The 10 crystals that contain titanium considered here were each calculated with PET-OMat-S, using UPET 0.3.1, and their maximum zone-centre phonon frequency without LO shift, Young's modulus and minimum optical phonon frequency are collected in the table.

```
crystal             max. phonon at Γ, no LO shift (cm⁻¹)  Young's modulus (GPa)  min. optical phonon at Γ (cm⁻¹)
Ti3MoN4 (Cmmm)                                    576.68                  335.2                             −188
Ti6BC3 (Amm2)                                     702.29                  327.8                              216
TiMoHN (R3m)                                      944.36                  306.3                              190
TiNb2N3 (P4/mmm)                                  568.84                  272.6                             −184
TiWGe (P-62m)                                     302.25                  189.8                               98
TiNbAl2Rh4 (Pmm2)                                 354.44                  177.2                               97
TiNbAl2Ru4 (Pmm2)                                 354.14                  171.1                              114
TiAl5Rh (P4/mmm)                                  358.06                  165.9                              161
Ti2NbAl3Co2 (Pmm2)                                344.92                  149.7                              145
TiMo3 (P4/mmm)                                    287.52                  137.6                              174
```

The Young's modulus ranges from 137.6 GPa for TiMo3 to 335.2 GPa for Ti3MoN4. For most pairs of crystals in the table, the one with the higher maximum zone-centre phonon frequency without LO shift also has the higher Young's modulus. An exception is TiAl5Rh. Its maximum zone-centre phonon frequency without LO shift (358.06 cm⁻¹) is higher than that of TiWGe (302.25 cm⁻¹), yet its Young's modulus, 165.9 GPa, is lower than the 189.8 GPa of TiWGe. TiMoHN and Ti3MoN4 likewise do not follow the tendency. TiMoHN shows the higher maximum zone-centre phonon frequency without LO shift, 944.36 cm⁻¹ compared with 576.68 cm⁻¹ for Ti3MoN4, but its Young's modulus, 306.3 GPa, is lower than the 335.2 GPa of Ti3MoN4. The mean Young's modulus is 304.7 GPa for the 3 entries that contain nitrogen and 188.4 GPa for all other entries. A negative frequency in the phonon table should be read as an imaginary frequency. It signifies that the structure is unstable in this form.